**Density, effective electron mass and effective hole mass of crystals of three elements**

The following table gives calculated density, effective electron mass and effective hole mass for 8 crystals of three elements. The calculations used PBE and were carried out with CP2K 2026.2.

| crystal | structure | density (g/cm³) | electron mass (mₑ) | hole mass (mₑ) |
|---|---|---|---|---|
| LiGaO2 | P4/mmm | 5.14 | 0.129 | 1.239 |
| Zn5HgS6 | P3m1 | 4.68 | 0.140 | 0.490 |
| Ga2BP3 | Cc | 3.87 | 0.290 | 0.282 |
| Na3ICl2 | P-3m1 | 2.75 | 0.367 | 0.781 |
| Ca4SeS3 | Pm-3m | 2.86 | 0.406 | 0.466 |
| Sc2GeS4 | I-4m2 | 3.32 | 0.458 | 0.255 |
| CdSn5O6 | Cm | 5.84 | 0.593 | 1.438 |
| ScTaO4 | C2/m | 5.81 | 0.946 | 7.212 |

The density ranges from 2.75 g/cm³ for Na3ICl2 to 5.84 g/cm³ for CdSn5O6. Crystals with a larger effective hole mass tend to have a higher density as well, although the relation is not strict. One case that departs from this is Na3ICl2, whose effective hole mass of 0.781 mₑ exceeds the 0.282 mₑ of Ga2BP3, while its density of 2.75 g/cm³ is lower than the 3.87 g/cm³ of Ga2BP3. Separating the 3 crystals that contain oxygen from the others gives mean values of the density of 5.60 g/cm³ and 3.50 g/cm³, respectively.

PBE usually gives volumes slightly larger than measured, and so densities slightly too low.